The table lists the Fermi velocity and density of states near the Fermi level of 9 crystals of space group P-3m1, calculated with PBE in VASP. Before these calculations, we relax all crystal structures with PBEsol. The mean atomic mass column derives from the formula of each crystal, not from the calculations.

```
crystal  mean Fermi velocity (×10⁵ m/s)  mean atomic mass (u)  DOS within 0.2 eV of the Fermi level (states/eV per atom)
HfMoN2                              3.9                  75.6                                                       0.27
HfWN2                               4.1                  97.6                                                       0.22
TaMoN2                              6.2                  76.2                                                       0.39
HfCrN2                              3.9                  64.6                                                       0.30
HfTiN2                              4.1                  63.6                                                       0.42
TiMoN2                              3.7                  43.0                                                       0.27
WMoN2                               7.4                  77.0                                                       0.43
Hf2CN                               5.6                  95.7                                                       0.29
CdNiSn2                             8.4                 102.1                                                       0.40
```

The highest Fermi velocity belongs to CdNiSn2 (8.4 ×10⁵ m/s), the lowest to TiMoN2 (3.7 ×10⁵ m/s). Crystals with a higher mean atomic mass mostly have a higher Fermi velocity as well. Counter to this tendency, the Fermi velocity of HfWN2 (4.1 ×10⁵ m/s) is lower than that of TaMoN2 (6.2 ×10⁵ m/s), even though the mean atomic mass of HfWN2 is higher (97.6 u vs 76.2 u). The 5 crystals that contain hafnium have a mean Fermi velocity of 4.3 ×10⁵ m/s, the others a mean of 6.4 ×10⁵ m/s.